**Results for crystals that contain boron: formation energy, mean nearest-neighbour distance and density**

Listed here are the formation energy, mean nearest-neighbour distance and density of 11 crystals that contain boron, as obtained from PET-MAD-S 1.6 calculations run in UPET.

| crystal | formation energy (eV/atom) | mean nearest-neighbour distance (Å) | density (g/cm³) |
|---|---|---|---|
| LiAgB2H8 (P3m1) | -0.06 | 1.344 | 2.006 |
| Al3B3PN5 (Cm) | -0.85 | 1.632 | 2.825 |
| CuBS2 (I-42d) | -0.48 | 2.028 | 4.075 |
| Al2GaBAs4 (P3m1) | -0.28 | 2.313 | 4.378 |
| B3AsN2 (I-4m2) | -0.31 | 1.686 | 4.659 |
| GaB4Sb2N3 (R3m) | 0.36 | 1.718 | 5.466 |
| Ga4B2Sb5P (P1) | 0.00 | 2.318 | 5.620 |
| B2SbAs (R3m) | 0.16 | 2.119 | 5.712 |
| MoB2 (P6_3/mmc) | -0.46 | 1.938 | 7.118 |
| MoB (I4_1/amd) | -0.53 | 2.093 | 8.599 |
| LuRuB (P-62m) | -0.52 | 2.469 | 11.316 |

On the whole, a larger mean nearest-neighbour distance goes together with a higher density in this table. Compare Al2GaBAs4 with MoB2. The mean nearest-neighbour distance of Al2GaBAs4 is larger (2.313 Å against 1.938 Å), while its density is lower (4.378 g/cm³ against 7.118 g/cm³), contrary to the tendency. No crystal in the table exceeds the mean nearest-neighbour distance of LuRuB, which is 2.469 Å, and none falls below that of LiAgB2H8, which is 1.344 Å.